Calculated maximum shift of a host atom and defect formation energy of point defects in crystals that contain hafnium

For 9 point defects in crystals that contain hafnium, the maximum shift of a host atom and defect formation energy were calculated with PET-OMat-S, using UPET. The results are gathered in the table below.

| crystal | crystal structure | defect | max. shift of a host atom (Å) | defect formation energy (eV) |
|---|---|---|---|---|
| HfTiPb2O6 | Pmm2 | Ti-on-Pb antisite, cell of 30 atoms | 0.7 | −1.256 |
| Hf3TiC4 | C2/m | Hf-on-Ti antisite, cell of 32 atoms | 0.0 | −0.442 |
| Hf2MoSiC4 | P3m1 | Si vacancy, cell of 31 atoms | 1.4 | 1.639 |
| HfNbCN | R3m | N vacancy, cell of 27 atoms | 0.1 | 2.090 |
| Hf3Ge3N8 | R3 | N vacancy (next to 1 Ge and 2 Hf), cell of 27 atoms | 0.2 | 2.524 |
| Zr2HfCN2 | P3m1 | N vacancy (next to 6 Zr), cell of 23 atoms | 0.1 | 3.378 |
| Hf4CN3 | I4/mmm | C interstitial, cell of 33 atoms | 1.4 | 4.451 |
| HfTi3C2N2 | P4/mmm | Ti vacancy (next to 2 C and 4 N), cell of 31 atoms | 0.1 | 4.590 |
| Hf3Te2Se2S2 | – | Hf vacancy (next to 1 S, 3 Se and 2 Te), sheet, cell of 26 atoms | 0.5 | 5.480 |

For these crystals the maximum shift of a host atom does not follow the defect formation energy in any clear way. If we take the 3 crystals that contain titanium, their mean defect formation energy is 0.964 eV. For the remaining crystals it is 3.260 eV. The defect formation energy ranges from −1.256 eV for the Ti-on-Pb antisite in HfTiPb2O6 to 5.480 eV for the Hf vacancy in Hf3Te2Se2S2. Here we consider neutral defects only, and the energies assume that atoms are exchanged with the pure elements.